Data: density of states near the Fermi level, formation energy and mean nearest-neighbour distance of 6 crystals that contain niobium, each value calculated in VASP 6.6.1 with PBE.

<table>
<tr><th>crystal</th><th>structure</th><th>DOS within 0.2 eV of the Fermi level (states/eV per atom)</th><th>formation energy (eV/atom)</th><th>mean nearest-neighbour distance (Å)</th></tr>
<tr><td>ZrNbSiC</td><td>R3m</td><td>0.7</td><td>-0.59</td><td>2.3615</td></tr>
<tr><td>NbCr3C4</td><td>C2/m</td><td>0.7</td><td>-0.04</td><td>2.0042</td></tr>
<tr><td>NbAsI</td><td>Cm</td><td>0.6</td><td>-0.23</td><td>2.6264</td></tr>
<tr><td>ZrNbN2</td><td>I4_1/amd</td><td>0.5</td><td>-1.37</td><td>2.2413</td></tr>
<tr><td>HfNbPb2O6</td><td>I4/m</td><td>0.4</td><td>-2.27</td><td>2.1791</td></tr>
<tr><td>Ta2Nb4CN2</td><td>C2</td><td>0.3</td><td>-0.84</td><td>2.1708</td></tr>
</table>

A higher density of states near the Fermi level generally goes with a higher formation energy. An exception: ZrNbSiC, with a higher density of states near the Fermi level than NbAsI (0.7 states/eV per atom against 0.6 states/eV per atom), has a formation energy of -0.59 eV/atom, which is lower than the -0.23 eV/atom of NbAsI.

The calculations leave open whether each of these crystals can be made. Some have so far only been described on paper.